This table gives calculated values of effective electron mass and band gap for 8 crystals of three elements. The calculations were done with PBE in GPAW. Bear in mind that the mean atomic mass needs no calculation of this kind, since it comes straight from the formula.

| crystal | electron mass (mₑ) | mean atomic mass (u) | band gap (eV) |
|---|---|---|---|
| LiGaO2 (P4/mmm) | 0.115 | 27 | 0.4 |
| NaBS2 (R3m) | 0.199 | 24 | 0.6 |
| KAuBr2 (P-3m1) | 0.316 | 99 | 0.9 |
| ZnCd3S4 (P-43m) | 0.131 | 66 | 1.2 |
| ScInO3 (P2/m) | 0.249 | 42 | 1.4 |
| NbAsO5 (Pnma) | 0.870 | 35 | 2.4 |
| MgSiN2 (Pna2_1) | 0.349 | 20 | 4.0 |
| Na4BrF3 (Pm-3m) | 0.481 | 29 | 5.0 |

Of the crystals in the table, NbAsO5 has the largest effective electron mass, at 0.870 mₑ, and LiGaO2 has the smallest, at 0.115 mₑ. As a rule, crystals with a larger band gap also have a larger effective electron mass, though there are exceptions. Not every pair follows this. The effective electron mass of ZnCd3S4 (0.131 mₑ) is smaller than that of NaBS2 (0.199 mₑ), even though ZnCd3S4 has a larger band gap, 1.2 eV against 0.6 eV.